The following table summarizes the density, Young's modulus and elastic constant C13 calculated for 8 crystals that contain nitrogen, where every calculation used PET-MAD-S 1.6 in UPET.

```
crystal,structure,density (g/cm³),Young's modulus (GPa),C13 (GPa)
SrInN,P4_2/mmc,5.574,88.64,37.0
AlGa5P2N4,P3m1,4.937,181.75,88.3
Y2InN3,I4/mmm,6.579,263.36,95.5
Ta5NbN6,P-62m,13.089,442.71,117.5
HfTi3CN3,R3m,7.597,381.46,153.9
Al2InN3,I4/mmm,5.898,367.52,178.9
Nb3Mo2N5,R-3m,8.505,121.18,225.0
WN,wurtzite,13.869,222.09,261.0
```

The elastic constant C13 and the density tend to increase together, so that crystals whose elastic constant C13 is higher mostly show a higher density. Not all pairs follow the trend. For Al2InN3, the elastic constant C13 is higher than for Ta5NbN6 (178.9 GPa against 117.5 GPa), while the density of Al2InN3 (5.898 g/cm³) is lower than that of Ta5NbN6 (13.089 g/cm³). A mean elastic constant C13 of 103.8 GPa is found for the 3 crystals that contain indium, against 169.1 GPa for the remaining crystals.